Density of states near the Fermi level and surface energy of films with (11-20) faces

The table lists density of states near the Fermi level and surface energy for 9 films with (11-20) faces. We compute every value with r2SCAN, running GPAW.

| crystal | crystal structure | film | DOS within 0.2 eV of the Fermi level (states/eV per atom) | surface energy (J/m²) |
|---|---|---|---|---|
| V2SiC(11-20) | R-3m | 7.2 Å | 0.83 | 2.4 |
| Ag2F(11-20) | CdI2 type | 7.4 Å | 0.14 | 0.8 |
| MoB2(11-20) | P6/mmm | 9.1 Å | 0.46 | 2.2 |
| NbSiC2(11-20) | R3m | 8.0 Å | 0.25 | 1.8 |
| NiTeSe(11-20) | P3m1 | 9.3 Å | 0.46 | 0.6 |
| TaSi2(11-20) | P6_222 | 8.7 Å | 0.29 | 2.1 |
| YB2(11-20) | P6/mmm | 9.8 Å | 0.47 | 2.1 |
| CuAg(11-20) | R-3m | 9.6 Å | 0.28 | 1.2 |
| HfBe2(11-20) | P6/mmm | 3.8 Å | 1.01 | 2.6 |

HfBe2(11-20) has the highest density of states near the Fermi level in the table, 1.01 states/eV per atom, and Ag2F(11-20) has the lowest, 0.14 states/eV per atom. The table shows a clear tendency. Crystals whose density of states near the Fermi level is higher mostly have a surface energy that is higher too. NiTeSe(11-20) breaks this: its density of states near the Fermi level is 0.46 states/eV per atom against 0.25 states/eV per atom for NbSiC2(11-20), so it has the higher density of states near the Fermi level, yet its surface energy of 0.6 J/m² is lower than the 1.8 J/m² of NbSiC2(11-20).